Results for point defects in crystals that contain niobium: distance to the site's neighbours and density of states near the Fermi level

The following table gives 13 point defects in crystals that contain niobium together with their distance to the site's neighbours and density of states near the Fermi level, as obtained from r2SCAN calculations run in VASP 6.6.1.

| crystal | crystal structure | defect | mean distance to neighbours (Å) | DOS within 0.4 eV of the Fermi level (states/eV per atom) |
|---|---|---|---|---|
| NbRu3 | Cu3Au type | 4.17% Co | 2.705 | 1.06 |
| Ti2NbAl9 | C2/m | Sn-doped, cell of 36 atoms | 2.882 | 0.31 |
| HfNbCN | R3m | 25% Zr | 2.286 | 0.32 |
| NbPbO3 | cubic perovskite | 14.3% In | 2.928 | 0.32 |
| Nb2W2Mo | Cm | 25% Zr | 2.847 | 0.67 |
| Nb2CS | P6_3/mmc | Se-doped, cell of 32 atoms | 2.692 | 0.43 |
| Ti3NbC4 | R-3m | 25% P | 2.566 | 0.32 |
| Ta2NbIr | Heusler | 25% Pd | 2.813 | 0.59 |
| Nb2AsC | P6_3/mmc | 25% N | 2.201 | 0.38 |
| Nb3Al | Pm-3n | Ge-doped, cell of 32 atoms | 2.872 | 1.18 |
| Ta2NbRu9 | Cmmm | 11.1% Pt | 2.765 | 0.93 |
| NbWSe4 | – | 25% Bi, sheet | 2.832 | 0.28 |
| TaNbCN | Pmm2 | 25% P | 2.490 | 0.34 |

- At one end of the range is Ge-doped Nb3Al, whose density of states near the Fermi level is highest in the table at 1.18 states/eV per atom, and at the other end is NbWSe4 with 25% Bi, whose density of states near the Fermi level is lowest, at 0.28 states/eV per atom.
- If you compare the distance to the site's neighbours with the density of states near the Fermi level crystal by crystal, no clear trend appears.
- If we separate out the 5 crystals that contain carbon, their density of states near the Fermi level averages 0.36 states/eV per atom, against 0.67 states/eV per atom for the others.